## The density of states near the Fermi level, distance to the site's neighbours and change in volume per atom of point defects in crystals that contain carbon

The table lists 15 point defects in crystals that contain carbon. For each one it gives the density of states near the Fermi level, distance to the site's neighbours and change in volume per atom. All values were calculated with PBEsol in VASP.

| crystal | crystal structure | defect | DOS within 0.4 eV of the Fermi level (states/eV per atom) | mean distance to neighbours (Å) | change in volume (%) |
|---|---|---|---|---|---|
| VAlC2 | P3m1 | Mo-doped, cell of 32 atoms | 0.34 | 2.030 | 0.821 |
| TaNbC | P3m1 | Cr-doped, cell of 27 atoms | 0.41 | 2.046 | -1.446 |
| Ti3AlC | Pm-3m | Ta-doped, cell of 40 atoms | 0.68 | 2.127 | 0.320 |
| GaMo2C | P6_3/mmc | 25% B, −0.75% biaxial strain in the (0001) plane | 0.57 | 2.138 | 0.177 |
| Nb2SnC | P6_3/mmc | 25% N | 0.51 | 2.158 | -0.391 |
| TaNb2C3 | P-3m1 | Ti-doped, cell of 24 atoms | 0.34 | 2.198 | -0.747 |
| HfTi2CN2 | P-3m1 | Mo-doped, cell of 24 atoms | 0.31 | 2.198 | 0.241 |
| TiTa2C3 | P-3m1 | N-doped, cell of 24 atoms | 0.33 | 2.202 | -0.384 |
| ZrTaC2 | P-3m1 | V-doped, cell of 36 atoms | 0.29 | 2.205 | -1.802 |
| ZrTa7C8 | P2/m | 6.25% N | 0.30 | 2.268 | -0.267 |
| VWCN | R3m | 25% O | 0.52 | 2.277 | 1.337 |
| Hf3CN2 | P-3m1 | 25% B | 0.28 | 2.343 | 3.129 |
| Ti6CN5 | P2/m | 20% P | 0.42 | 2.351 | 9.746 |
| Zr2AlC | P6_3/mmc | S-doped, cell of 32 atoms | 0.41 | 2.422 | 1.378 |
| Zr2SnC | P6_3/mmc | 25% Ga | 0.35 | 3.142 | -1.474 |

At the top for change in volume per atom stands Ti6CN5 with 20% P, with 9.746 %. At the bottom stands V-doped ZrTaC2, with -1.802 %. There is no obvious pattern between the distance to the site's neighbours and the change in volume per atom in these data. Similar distance to the site's neighbours does not mean similar change in volume per atom. Hf3CN2 with 25% B and Ti6CN5 with 20% P show this, with a distance to the site's neighbours of 2.343 Å and 2.351 Å but a change in volume per atom of 3.129 % and 9.746 %.